### Table of energy above the bulk, layer spacing and band gap for sheets that contain aluminium

The table covers 15 sheets that contain aluminium. Each row gives the energy above the bulk, layer spacing and band gap as calculated with PBE+D3(BJ) in VASP 6.6.1.

| crystal | form | energy above the bulk (J/m²) | layer spacing (Å) | band gap (eV) |
|---|---|---|---|---|
| AlGaO3 | 3 layers | 1.07 | 6.88 | 0.000 |
| AlClO | 3 layers | 0.24 | 7.87 | 5.815 |
| Al2In2Te3Se3 | 2 layers | 0.33 | 9.82 | 0.000 |
| Al2PCl | 2 layers | 0.15 | 10.99 | 0.666 |
| TaAlTe4 | 2 layers | 0.51 | 6.53 | 0.000 |
| NbAlAs2Br2 | 2 layers | 0.38 | 6.26 | 0.173 |
| AlCl3 | 2 layers | 0.19 | 5.90 | 5.349 |
| AlGaIn2Se6 | 2 layers | 0.30 | 6.00 | 1.075 |
| ScAlO3 | 3 layers | 1.68 | 6.85 | 0.000 |
| AlPd4RuI2 | 2 layers | 0.50 | 10.35 | 0.000 |
| AlInCdS4 | 2 layers | 0.30 | 12.47 | 0.843 |
| MgAlGaS4 | 2 layers | 0.93 | 11.87 | 0.000 |
| AlSb | 3 layers | 0.72 | 9.27 | 0.000 |
| AlInTeSe2 | 2 layers | 0.32 | 9.64 | 0.000 |
| AlBiS3 | 3 layers | 0.43 | 9.39 | 0.000 |

- ScAlO3 has the highest energy above the bulk in the table at 1.68 J/m², and Al2PCl the lowest energy above the bulk at 0.15 J/m².
- The energy above the bulk and the band gap tend to move in opposite directions in this table.
- Compare AlClO with Al2PCl: at 0.24 J/m² against 0.15 J/m², the energy above the bulk of AlClO is higher, while its band gap of 5.815 eV is larger than the 0.666 eV of Al2PCl.